### Crystals of space group R3m: volume per atom, elastic constant C12 and elastic constant C44

Below are volume per atom, elastic constant C12 and elastic constant C44 of 11 crystals of space group R3m. The values come from PET-OMat-S calculations run in UPET 0.3.1.

```
crystal,volume per atom (Å³),C12 (GPa),C44 (GPa)
GdYPt2Sb2,24.438,66.21,46
ZrNbSiB,15.724,95.97,112
Al2InB2N5,9.730,220.33,90
Zr3N2,14.676,95.51,33
Mg2Zn2CdS5,22.512,45.13,19
In2Au2SnSb,25.852,60.79,6
Mg2Cd2TeSe3,30.130,31.34,12
Au3Pt4,16.503,165.89,19
HfNbW2C3,12.383,161.92,45
TiNbAl3Ni3,13.800,120.73,47
Zr3HfCN3,12.271,133.15,157
```

The table shows elastic constant C12 falling as volume per atom rises. Crystals with a larger volume per atom mostly have a lower elastic constant C12. An exception: Au3Pt4 has a larger volume per atom than TiNbAl3Ni3 (16.503 Å³, 13.800 Å³), while its elastic constant C12 of 165.89 GPa is higher than the 120.73 GPa of TiNbAl3Ni3. Mean elastic constant C12: 149.66 GPa for the 3 crystals that contain nitrogen, 93.50 GPa for the rest.